Calculation record: elastic constant C44, effective electron mass, longitudinal speed of sound and maximum zone-centre phonon frequency without LO shift of crystals that contain lutetium

Listed below are 7 crystals that contain lutetium with their elastic constant C44, effective electron mass, longitudinal speed of sound and maximum zone-centre phonon frequency without LO shift, calculated in VASP 6.6.1 at the PBE level.

```
crystal    structure  C44 (GPa)  electron mass (mₑ)  longitudinal speed of sound (km/s)  max. phonon at Γ, no LO shift (cm⁻¹)
LuScAl2O6      P-3m1      132.2                 0.4                                7.56                                 782.8
LuYO3           P3m1       80.2                 0.5                                5.06                                 502.9
Lu2AlGaO6         R3       75.5                 0.4                                5.50                                 658.6
LuAlGa2O6         R3       73.1                 0.3                                6.35                                 658.1
LuGaIn2O6      P-6m2       63.2                 0.2                                5.59                                 656.3
Lu2ZnS4       spinel       37.4                 0.2                                4.46                                 338.3
CaLu2S4       spinel       26.0                 0.5                                4.16                                 326.8
```

The maximum zone-centre phonon frequency without LO shift and the longitudinal speed of sound tend to rise together: where the maximum zone-centre phonon frequency without LO shift is higher, the longitudinal speed of sound is mostly higher as well. Compared with LuAlGa2O6, Lu2AlGaO6 has a higher maximum zone-centre phonon frequency without LO shift (658.6 cm⁻¹ against 658.1 cm⁻¹) but a longitudinal speed of sound that is lower (5.50 km/s against 6.35 km/s). This pair runs against the tendency. The 3 crystals that contain aluminium have a mean maximum zone-centre phonon frequency without LO shift of 699.8 cm⁻¹, the others a mean of 456.1 cm⁻¹.